**The substitution energy, distance to the site's neighbours and density of states near the Fermi level of point defects in crystals that contain nitrogen**

The following table holds the substitution energy, distance to the site's neighbours and density of states near the Fermi level of 6 point defects in crystals that contain nitrogen. Each value was obtained from an HSE06 calculation in the unnamed code.

```
crystal  crystal structure                            defect  substitution energy (eV)  mean distance to neighbours (Å)  DOS within 0.4 eV of the Fermi level (states/eV per atom)
W2N3                     –  O-doped, sheet, cell of 35 atoms                     -3.40                           2.0551                                                      0.214
TiN              rock salt        Lu-doped, cell of 32 atoms                      0.84                           2.2058                                                      0.272
NbN              NiAs type         H-doped, cell of 36 atoms                      3.24                           2.1949                                                      0.199
ZrHfN2               P-6m2         W-doped, cell of 36 atoms                      3.69                           2.2096                                                      0.214
MoN                 P6_3mc        Ag-doped, cell of 32 atoms                      4.66                           2.3135                                                      0.253
ZrN              rock salt        Ag-doped, cell of 54 atoms                      5.09                           2.4136                                                      0.236
```

At 2.4136 Å, the distance to the site's neighbours of Ag-doped ZrN is the largest in the table. At the other end stands O-doped W2N3, with 2.0551 Å. On the whole, the crystals with the larger distance to the site's neighbours are also those with the higher substitution energy. The tendency does not hold for Lu-doped TiN and H-doped NbN. Although the distance to the site's neighbours is larger for Lu-doped TiN, at 2.2058 Å compared with 2.1949 Å, its substitution energy of 0.84 eV is lower than the 3.24 eV of H-doped NbN. The defects are neutral. Their energies refer to atoms exchanged with the pure elements.